**Computed work function, mean nearest-neighbour distance and density of states near the Fermi level for films that contain oxygen**

The following table holds work function, mean nearest-neighbour distance and density of states near the Fermi level of 8 films that contain oxygen, as computed with WC in SIESTA.

\begin{tabular}{lrrrrr}
\hline
crystal & crystal structure & film & work function (eV) & mean nearest-neighbour distance (Å) & DOS within 0.2 eV of the Fermi level (states/eV per atom) \\
\hline
Ti2O3(0001) & R-3c & 4.6 Å & 3.2 & 1.8718 & 0.62 \\
HfWO4(010) & Pmmm & 17.1 Å & 3.4 & 1.9979 & 0.64 \\
MoO2(001) & P4\_2/mnm & 6.7 Å & 3.8 & 1.9218 & 0.24 \\
TiWO4(100) & Pmma & 5.9 Å & 3.9 & 1.8687 & 0.19 \\
VO2(001) & P4\_2/mnm & 5.6 Å & 4.7 & 1.7793 & 0.47 \\
Si3Sn3Se2O10(010) & – & 10 Å, Se at the surface & 5.4 & 1.9106 & 0.17 \\
CuO(101) & P4\_2/mmc & 5.1 Å & 5.9 & 1.8494 & 0.65 \\
WO2(100) & rutile & 7.5 Å & 5.9 & 1.9418 & 0.36 \\
\hline
\end{tabular}

The density of states near the Fermi level spans from 0.17 states/eV per atom for Si3Sn3Se2O10(010) to 0.65 states/eV per atom for CuO(101). In this table the work function and the density of states near the Fermi level show no clear relation.